This page collects calculated minimum direct gaps for 10 crystals that contain oxygen. The calculations used SCAN in VASP. The crystal structures were relaxed beforehand with r2SCAN+rVV10. Note on the mass column: these values come from the formulas, not from the calculations.

```
crystal    structure  mean atomic mass (u)  minimum direct gap (eV)
B2O3            R-3c                    14                     5.70
ZnSeO4        I4_1/a                    35                     3.04
HfTi2GeO8       Pmm2                    40                     2.73
ZnWO4         I4_1/a                    52                     2.51
GeSnO2        P4/nmm                    56                     2.24
ZnMoO4        I4_1/a                    38                     2.13
MgCdPb2O4       P4mm                    77                     1.87
MgCdSn2O4       P4mm                    55                     1.59
CdSnO2        Pmn2_1                    66                     0.93
SrSnBr2O2       P4mm                    66                     0.16
```

- A larger minimum direct gap mostly goes with a lower mean atomic mass here.
- The tendency does not hold for ZnWO4 compared with ZnMoO4. ZnWO4 has the larger minimum direct gap, 2.51 eV against 2.13 eV. Its mean atomic mass of 52 u is still higher than the 38 u of ZnMoO4.
- Averaged over the 4 crystals that contain tin, the minimum direct gap is 1.23 eV. For the rest it is 3.00 eV.